Listed below are 14 films that contain nitrogen together with their ionisation energy and electron affinity. These values were obtained from calculations with HSE03 performed in VASP. These calculations were performed on structures relaxed in advance with PBEsol.

```
crystal          crystal structure                    film  ionisation energy (eV)  electron affinity (eV)
YN(001)                          –   7 Å, Y at the surface                   3.624                   2.557
YSc2N3(001)                      –  7 Å, Sc at the surface                   4.252                   3.578
Gd2YN3(001)                      –  7 Å, Gd at the surface                   2.896                   2.567
ZnSiN2(11-20)                  R3m                   9.2 Å                   6.038                   3.913
Al3InN4(010)                    Cm                   8.0 Å                   6.016                   3.500
In3As2N(100)                  Imm2                   4.0 Å                   5.617                   3.494
B2PN(11-20)                    R3m                   8.7 Å                   5.138                   4.265
AlBN2(11-20)                     –  7 Å, Al at the surface                   5.497                   2.471
Si3N4(0001)                 P6_3/m                   7.3 Å                   6.467                   3.486
BN(11-20)                 wurtzite                   7.6 Å                   7.368                   2.226
MgGeN2(100)                 Pna2_1                  11.0 Å                   5.472                   3.155
YScN2(110)                  P4/mmm                  11.7 Å                   3.608                   2.825
La2Si3N4O3(100)            P-42_1m                  11.7 Å                   4.600                   1.886
Al2GaP2N(11-20)               P3m1                   7.3 Å                   5.984                   3.894
```

No clear relation between the ionisation energy and the electron affinity was evident in this table. Of the crystals in the table, B2PN(11-20) had the largest electron affinity, at 4.265 eV, and La2Si3N4O3(100) the smallest, at 1.886 eV.